Calculated maximum atomic spin moment, mean nearest-neighbour distance and density of crystals of space group Cmmm

Calculations with PBE in VASP give the maximum atomic spin moment, mean nearest-neighbour distance and density for each of the 8 crystals of space group Cmmm in the table.

```json
[
  {"crystal": "BaEuAl8", "max. spin moment of an atom (μB)": 6.556, "mean nearest-neighbour distance (Å)": 2.80, "density (g/cm³)": 3.73},
  {"crystal": "SrEuAl8", "max. spin moment of an atom (μB)": 6.549, "mean nearest-neighbour distance (Å)": 2.77, "density (g/cm³)": 3.48},
  {"crystal": "CaEuAl8", "max. spin moment of an atom (μB)": 6.543, "mean nearest-neighbour distance (Å)": 2.74, "density (g/cm³)": 3.20},
  {"crystal": "Co3Ru", "max. spin moment of an atom (μB)": 1.700, "mean nearest-neighbour distance (Å)": 2.54, "density (g/cm³)": 9.85},
  {"crystal": "MnFe2Co3", "max. spin moment of an atom (μB)": 3.086, "mean nearest-neighbour distance (Å)": 2.46, "density (g/cm³)": 8.18},
  {"crystal": "SrMn2O3", "max. spin moment of an atom (μB)": 3.467, "mean nearest-neighbour distance (Å)": 2.07, "density (g/cm³)": 4.86},
  {"crystal": "MgFeF4", "max. spin moment of an atom (μB)": 3.679, "mean nearest-neighbour distance (Å)": 2.02, "density (g/cm³)": 3.62},
  {"crystal": "TaV4CrO12", "max. spin moment of an atom (μB)": 2.615, "mean nearest-neighbour distance (Å)": 1.92, "density (g/cm³)": 5.60}
]
```

Crystals with a higher density tend to have a smaller maximum atomic spin moment, though not without exception. The trend does not hold for BaEuAl8 and CaEuAl8. Although BaEuAl8 has the higher density, 3.73 g/cm³ compared with 3.20 g/cm³, its maximum atomic spin moment of 6.556 μB is larger than that of CaEuAl8, 6.543 μB.

With 6.556 μB, the maximum atomic spin moment of BaEuAl8 is the largest in the table. The maximum atomic spin moment of Co3Ru, 1.700 μB, is the smallest. Consider CaEuAl8 6.543 μB, SrEuAl8 6.549 μB, BaEuAl8 6.556 μB. Replacing one element with the next one down its group raises the maximum atomic spin moment at every step. Averaged over the 3 crystals that contain europium, the maximum atomic spin moment comes to 6.549 μB, compared with 2.909 μB for the rest.